# Crystals of three elements: calculated minimum direct gap and effective electron mass

Each row of the table below is one of 8 crystals of three elements. The columns give the minimum direct gap and effective electron mass, which we calculated with PBEsol in VASP 6.6.1.

```
crystal                    minimum direct gap (eV)  electron mass (mₑ)
NaZnF3 (cubic perovskite)                    5.329               0.456
YAlO3 (P6_3/mmc)                             3.939               0.395
Zn2SnF6 (P-62m)                              3.247               0.477
Na2TeO3 (Pma2)                               3.152               0.969
Si3GeC4 (Cm)                                 2.683               0.356
CaIn2Se4 (Aem2)                              1.389               0.186
Ga3InN4 (I-42m)                              0.987               0.108
Y2CdSe4 (spinel)                             0.493               0.143
```

- Of all the crystals, NaZnF3 had the largest minimum direct gap (5.329 eV), while Y2CdSe4 had the smallest (0.493 eV).
- The effective electron mass and the minimum direct gap tended to move together. Crystals whose effective electron mass was larger mostly had a minimum direct gap that was larger.
- The trend did not hold for every pair. Na2TeO3 had the larger effective electron mass (0.969 mₑ against 0.456 mₑ), yet its minimum direct gap (3.152 eV) was smaller than that of NaZnF3 (5.329 eV).